# Maximum shift of a host atom, outward shift of the neighbours, maximum gap near the Fermi level and defect formation energy for point defects in crystals that contain tellurium

Calculated values (rev-vdW-DF2, VASP 6.6.1) of the maximum shift of a host atom, outward shift of the neighbours, maximum gap near the Fermi level and defect formation energy are listed for 12 point defects in crystals that contain tellurium.

| crystal | crystal structure | defect | max. shift of a host atom (Å) | mean outward shift of neighbours (Å) | max. gap near the Fermi level (eV) | defect formation energy (eV) |
|---|---|---|---|---|---|---|
| WMoTe4 | P-6m2 | Mo-on-W antisite, cell of 24 atoms | 0.01 | 0.00 | 0.75 | -0.627 |
| GeBi2Sb2Te7 | P3m1 | Sb-on-Bi antisite (site 1 of 2), cell of 36 atoms | 0.07 | -0.05 | 0.22 | 0.229 |
| GeBi3SbTe7 | P3m1 | Sb-on-Bi antisite (site 3 of 3), cell of 36 atoms | 0.07 | -0.05 | 0.30 | 0.242 |
| MoTeSe | P-3m1 | Te-on-Se antisite, +1.2% biaxial strain in the (0001) plane, cell of 24 atoms | 0.05 | 0.05 | 0.40 | 0.525 |
| WMoTe2Se2 | P-6m2 | Te-on-Se antisite, cell of 24 atoms | 0.05 | 0.05 | 0.57 | 0.584 |
| ScGe2SbTe5 | P3m1 | Sb-on-Ge antisite (site 1 of 2), cell of 36 atoms | 0.13 | 0.08 | 0.23 | 0.770 |
| SnBiSbTe4 | R3m | Sn vacancy, cell of 27 atoms | 0.29 | -0.06 | 0.52 | 1.293 |
| GeBiSb3Te7 | P3m1 | Ge-on-Te antisite (site 6 of 7), cell of 36 atoms | 0.20 | -0.20 | 0.23 | 1.569 |
| W2TeSe3 | P3m1 | Te vacancy, cell of 23 atoms | 0.16 | -0.13 | 0.52 | 2.031 |
| WTeSe | P-6m2 | Te vacancy, cell of 23 atoms | 0.23 | -0.18 | 0.33 | 2.133 |
| W2TeS3 | P3m1 | Te-on-W antisite (next to 6 S), cell of 24 atoms | 0.15 | 0.14 | 0.51 | 5.503 |
| WMoTeSe3 | P3m1 | W-on-Se antisite (site 3 of 3), cell of 24 atoms | 0.14 | -0.14 | 0.57 | 5.632 |

- Range of the maximum shift of a host atom: from 0.01 Å for the Mo-on-W antisite in WMoTe4 to 0.29 Å for the Sn vacancy in SnBiSbTe4.
- Maximum shift of a host atom and defect formation energy mostly rise together: a larger maximum shift of a host atom usually means a higher defect formation energy.
- The Sn vacancy in SnBiSbTe4 and the W-on-Se antisite in WMoTeSe3 go against this. The Sn vacancy in SnBiSbTe4 has the larger maximum shift of a host atom (0.29 Å against 0.14 Å), yet its defect formation energy is lower: 1.293 eV against 5.632 eV.